Calculations with revPBE in SIESTA 5.4.2 supply the density of states near the Fermi level and Fermi velocity of 6 crystals that contain carbon, which the following table sets side by side. All calculations start from crystal structures that r2SCAN has already relaxed. We take the mean atomic mass straight from each formula rather than from the calculations.

| crystal | structure | DOS within 0.2 eV of the Fermi level (states/eV per atom) | mean atomic mass (u) | mean Fermi velocity (×10⁵ m/s) |
|---|---|---|---|---|
| TaNbCN | P4/mmm | 0.4 | 75.0 | 8.395 |
| TaC2 | P6/mmm | 0.5 | 68.3 | 7.623 |
| TaSiC2 | P-4m2 | 0.5 | 58.3 | 4.025 |
| NbSiC2 | P-4m2 | 0.7 | 36.3 | 3.327 |
| WSiC2 | P-4m2 | 0.7 | 59.0 | 3.957 |
| MoSiC2 | P-4m2 | 0.7 | 37.0 | 3.680 |

Crystals with a higher Fermi velocity mostly have a higher mean atomic mass as well. The trend does not hold for TaSiC2 and WSiC2. The Fermi velocity of TaSiC2 (4.025 ×10⁵ m/s) exceeds that of WSiC2 (3.957 ×10⁵ m/s), while the mean atomic mass of TaSiC2 (58.3 u) is lower than the 59.0 u of WSiC2.